For 10 crystals of three elements, I calculated maximum zone-centre phonon frequency without LO shift, mean nearest-neighbour distance and Poisson's ratio with SevenNet-0 in SevenNet, and the table collects them.

| crystal | max. phonon at Γ, no LO shift (cm⁻¹) | mean nearest-neighbour distance (Å) | Poisson's ratio |
|---|---|---|---|
| ZrNb3O8 (P2/m) | 572.5 | 2.04 | 0.37 |
| La3LuO6 (R-3) | 540.8 | 2.29 | 0.34 |
| TiTaW2 (P4mm) | 216.9 | 2.75 | 0.45 |
| Mg2Sb2O7 (C2/m) | 880.1 | 1.94 | 0.32 |
| In2Se2S (Cm) | 264.8 | 2.57 | 0.24 |
| YAlN2 (P3m1) | 667.3 | 2.01 | 0.38 |
| AlGa4P5 (Cm) | 377.8 | 2.38 | 0.33 |
| NiCuRh (I4mm) | 255.9 | 2.53 | 0.36 |
| In3SbAs2 (Cm) | 195.5 | 2.71 | 0.34 |
| Ga5InAs6 (R3) | 217.2 | 2.51 | 0.30 |

Comparing mean nearest-neighbour distance with Poisson's ratio across the table, I don't see a clear pattern. For In2Se2S the Poisson's ratio is 0.24, the lowest in the set, whereas TiTaW2 reaches 0.45, the highest.